Crystals of two elements and their volume per atom and Young's modulus

This table lists volume per atom and Young's modulus for 9 crystals of two elements, all calculated with PBEsol in the unnamed code.

| crystal | structure | volume per atom (Å³) | Young's modulus (GPa) |
|---|---|---|---|
| GeC | P3m1 | 11.9 | 358.8 |
| Ta2C | P-31m | 13.6 | 387.6 |
| NbRh3 | Cu3Au type | 14.2 | 413.8 |
| Al2Pt | I4/mmm | 14.9 | 123.3 |
| SnC | wurtzite | 15.9 | 220.7 |
| AgAu3 | Cu3Au type | 16.9 | 85.3 |
| Ta2I | C2/m | 20.4 | 149.4 |
| PaSb2 | P4/nmm | 26.3 | 117.0 |
| SiSn3 | P-4m2 | 30.7 | 68.7 |

Young's modulus and volume per atom mostly pull in opposite directions in this table. One exception is NbRh3 against GeC: NbRh3 has the higher Young's modulus (413.8 GPa versus 358.8 GPa), but its volume per atom is larger, 14.2 Å³ versus 11.9 Å³.